Results for antimony-doped crystals that contain germanium, substitution energy, distance to the site's neighbours and maximum gap near the Fermi level

The table lists 13 antimony-doped crystals that contain germanium. For each, the substitution energy, distance to the site's neighbours and maximum gap near the Fermi level come from r2SCAN calculations run in VASP.

<table>
<tr><th>crystal</th><th>crystal structure</th><th>defect</th><th>substitution energy (eV)</th><th>mean distance to neighbours (Å)</th><th>max. gap near the Fermi level (eV)</th></tr>
<tr><td>SiGe2SnO8</td><td>Imm2</td><td>Sb-doped, cell of 36 atoms</td><td>2.64</td><td>2.04</td><td>1.855</td></tr>
<tr><td>Si3Ge3N8</td><td>P31c</td><td>Sb-doped, cell of 28 atoms</td><td>3.90</td><td>2.03</td><td>1.508</td></tr>
<tr><td>Mg3ZnGe2O8</td><td>R-3m</td><td>Sb-doped, cell of 28 atoms</td><td>2.65</td><td>1.99</td><td>1.396</td></tr>
<tr><td>MgGeP2</td><td>I-42d</td><td>Sb-doped, cell of 32 atoms</td><td>1.63</td><td>2.59</td><td>1.233</td></tr>
<tr><td>Be2SiGeP4</td><td>I-4</td><td>Sb-doped, cell of 32 atoms</td><td>1.49</td><td>2.44</td><td>0.843</td></tr>
<tr><td>SiGe</td><td>P3m1</td><td>Sb-doped, cell of 24 atoms</td><td>1.16</td><td>2.60</td><td>0.685</td></tr>
<tr><td>Si5Ge9</td><td>R3m</td><td>Sb-doped, cell of 42 atoms</td><td>1.22</td><td>2.62</td><td>0.671</td></tr>
<tr><td>Si6Ge</td><td>R3m</td><td>Sb-doped, cell of 42 atoms</td><td>1.26</td><td>2.57</td><td>0.648</td></tr>
<tr><td>SiGe3Sn2N8</td><td>Pm</td><td>Sb-doped, cell of 28 atoms</td><td>2.00</td><td>2.06</td><td>0.535</td></tr>
<tr><td>Si7Ge9</td><td>P3m1</td><td>Sb-doped, cell of 48 atoms</td><td>1.16</td><td>2.60</td><td>0.329</td></tr>
<tr><td>Si3Ge</td><td>Pmc2_1</td><td>Sb-doped, cell of 32 atoms</td><td>1.16</td><td>2.58</td><td>0.276</td></tr>
<tr><td>Ge4Te3Se</td><td>Cm</td><td>Sb-doped, cell of 24 atoms</td><td>0.58</td><td>2.93</td><td>0.251</td></tr>
<tr><td>Si5Ge7</td><td>P3m1</td><td>Sb-doped, cell of 36 atoms</td><td>1.00</td><td>2.63</td><td>0.210</td></tr>
</table>

The substitution energy is highest for Sb-doped Si3Ge3N8 (3.90 eV) and lowest for Sb-doped Ge4Te3Se (0.58 eV). There is a tendency for the substitution energy to be lower in crystals whose distance to the site's neighbours is larger. Not every pair follows the tendency. Sb-doped MgGeP2 has a larger distance to the site's neighbours than Sb-doped Si6Ge (2.59 Å against 2.57 Å), yet its substitution energy of 1.63 eV is higher than the 1.26 eV of Sb-doped Si6Ge. Sb-doped Si3Ge3N8 and Sb-doped SiGe3Sn2N8 have nearly the same distance to the site's neighbours (2.03 Å and 2.06 Å) but clearly different substitution energies (3.90 eV and 2.00 eV).